For each of 13 sulfur vacancies, the outward shift of the neighbours, defect formation energy and maximum gap near the Fermi level were calculated with PBEsol, using the unnamed code, and are entered in the table.

```json
[
  {"crystal": "TiS3", "crystal structure": "–", "defect": "S vacancy (3-fold site), sheet, cell of 31 atoms", "mean outward shift of neighbours (Å)": -0.991, "defect formation energy (eV)": 0.480, "max. gap near the Fermi level (eV)": 0.21},
  {"crystal": "Ge2TeS", "crystal structure": "Pm", "defect": "S vacancy, cell of 31 atoms", "mean outward shift of neighbours (Å)": -0.847, "defect formation energy (eV)": 1.857, "max. gap near the Fermi level (eV)": 0.21},
  {"crystal": "AlGaAg2S4", "crystal structure": "I-4", "defect": "S vacancy, cell of 31 atoms", "mean outward shift of neighbours (Å)": -0.617, "defect formation energy (eV)": 2.543, "max. gap near the Fermi level (eV)": 1.32},
  {"crystal": "InAgS2", "crystal structure": "Fdd2", "defect": "S vacancy, −1% biaxial strain in the (110) plane, cell of 31 atoms", "mean outward shift of neighbours (Å)": -0.612, "defect formation energy (eV)": 1.907, "max. gap near the Fermi level (eV)": 0.69},
  {"crystal": "Zn2Cd2HgS5", "crystal structure": "R3m", "defect": "S vacancy (next to 3 Cd and 1 Zn), cell of 29 atoms", "mean outward shift of neighbours (Å)": -0.342, "defect formation energy (eV)": 2.535, "max. gap near the Fermi level (eV)": 0.77},
  {"crystal": "AgHgAsS3", "crystal structure": "Cc", "defect": "S vacancy (next to 2 Ag, 1 As and 1 Hg), cell of 35 atoms", "mean outward shift of neighbours (Å)": -0.276, "defect formation energy (eV)": 1.657, "max. gap near the Fermi level (eV)": 0.87},
  {"crystal": "Zn2CdS3", "crystal structure": "I-4m2", "defect": "S vacancy (next to 4 Zn), cell of 29 atoms", "mean outward shift of neighbours (Å)": -0.231, "defect formation energy (eV)": 3.813, "max. gap near the Fermi level (eV)": 1.87},
  {"crystal": "Zn5Se2S3", "crystal structure": "R3m", "defect": "S vacancy (site 3 of 3), cell of 29 atoms", "mean outward shift of neighbours (Å)": -0.229, "defect formation energy (eV)": 3.713, "max. gap near the Fermi level (eV)": 1.34},
  {"crystal": "ZnCd3SeS3", "crystal structure": "Ima2", "defect": "S vacancy (site 2 of 2), cell of 31 atoms", "mean outward shift of neighbours (Å)": -0.197, "defect formation energy (eV)": 2.772, "max. gap near the Fermi level (eV)": 1.35},
  {"crystal": "MgZnCd2S4", "crystal structure": "Pm", "defect": "S vacancy (next to 3 Cd and 1 Mg), cell of 31 atoms", "mean outward shift of neighbours (Å)": -0.142, "defect formation energy (eV)": 2.329, "max. gap near the Fermi level (eV)": 2.17},
  {"crystal": "ZnCdSeS", "crystal structure": "Pmm2", "defect": "S vacancy, +0.75% biaxial strain in the (100) plane, cell of 31 atoms", "mean outward shift of neighbours (Å)": -0.099, "defect formation energy (eV)": 2.956, "max. gap near the Fermi level (eV)": 1.49},
  {"crystal": "WMo2S6", "crystal structure": "–", "defect": "S vacancy, sheet, cell of 35 atoms", "mean outward shift of neighbours (Å)": -0.012, "defect formation energy (eV)": 2.970, "max. gap near the Fermi level (eV)": 1.19},
  {"crystal": "Ga2SeS2", "crystal structure": "I4_1md", "defect": "S vacancy, cell of 39 atoms", "mean outward shift of neighbours (Å)": 0.077, "defect formation energy (eV)": 2.214, "max. gap near the Fermi level (eV)": 1.87}
]
```

Split by whether they contain zinc: 6 crystals do, with a mean maximum gap near the Fermi level of 1.50 eV, and the rest average 0.91 eV. Most crystals with a larger outward shift of the neighbours have a larger maximum gap near the Fermi level too, but the trend is not strict. Against the trend, the S vacancy in WMo2S6 has a maximum gap near the Fermi level of 1.19 eV, smaller than the 1.87 eV of the S vacancy in Zn2CdS3, even though its outward shift of the neighbours of -0.012 Å is larger than the -0.231 Å of the S vacancy in Zn2CdS3. Neutral defects only, with energies taken relative to the pure elements as the source and sink of atoms.